**Calculated formation energy and band gap for crystals that contain lead**

This table collects calculated values for 14 crystals that contain lead. The properties shown are formation energy and band gap, and every value comes from rSCAN calculations in VASP 6.6.1.

```
crystal,formation energy (eV/atom),band gap (eV)
Mg4PbAs2P2 (P4/mmm),-0.35,0.00
HgPtPb4 (I422),-0.06,0.00
Ge3Pb (P3m1),0.22,0.00
PbSb (I-4m2),0.04,0.00
CaPbP2 (I-42d),-0.37,1.06
Pb2TeS (P4/mmm),-0.50,0.27
HgPbTe2 (R-3m),-0.24,0.00
CaTi2PbO6 (P4/mmm),-3.00,2.31
NiHgPb4 (I422),0.13,0.00
ZrTiPb2O6 (I4mm),-2.69,2.54
Ru4Si3Pb (R3),-0.23,0.00
GeSnPb3C3 (Pmm2),1.08,0.00
Pb2SeS (C2/m),-0.68,0.64
PbSbNO2 (P4/mmm),-0.69,0.00
```

In this table, a higher formation energy mostly comes with a smaller band gap. We should read this as a tendency, since not every pair of crystals follows it. We can see an exception when we compare CaPbP2 with PbSbNO2. CaPbP2 has the higher formation energy (-0.37 eV/atom against -0.69 eV/atom), and yet its band gap of 1.06 eV is larger than the 0.00 eV of PbSbNO2. Of all the crystals in the table, GeSnPb3C3 has the highest formation energy, at 1.08 eV/atom, and CaTi2PbO6 has the lowest formation energy, at -3.00 eV/atom. We can split the table into two groups. The 3 crystals that contain oxygen have an average formation energy of -2.13 eV/atom, and the other crystals average -0.09 eV/atom.